For 8 crystals that contain aluminium we computed the band gaps with LDA in SIESTA, and the results are collected in the table. The crystal structures were relaxed beforehand with PBE, a different method from the one used for these values. We list the mean atomic mass as well, but it is fixed by the formula and not computed in these runs.

| crystal | band gap (eV) | mean atomic mass (u) |
|---|---|---|
| Ti3Al8 (C2/m) | 0.0 | 32.68 |
| AlInB2P4 (R3m) | 0.0 | 35.91 |
| Al6CuPt (P4/mmm) | 0.0 | 52.56 |
| GaAlN2 (R3m) | 2.7 | 31.18 |
| Al5GaAs6 (Cm) | 1.1 | 54.51 |
| AlGaSbAs (I2_12_12_1) | 0.4 | 73.35 |
| AlGaSbAs (Cm) | 0.3 | 73.35 |
| Al3AsP2 (Cm) | 1.4 | 36.30 |

Knowing the band gap of a crystal in this table tells you little about its mean atomic mass.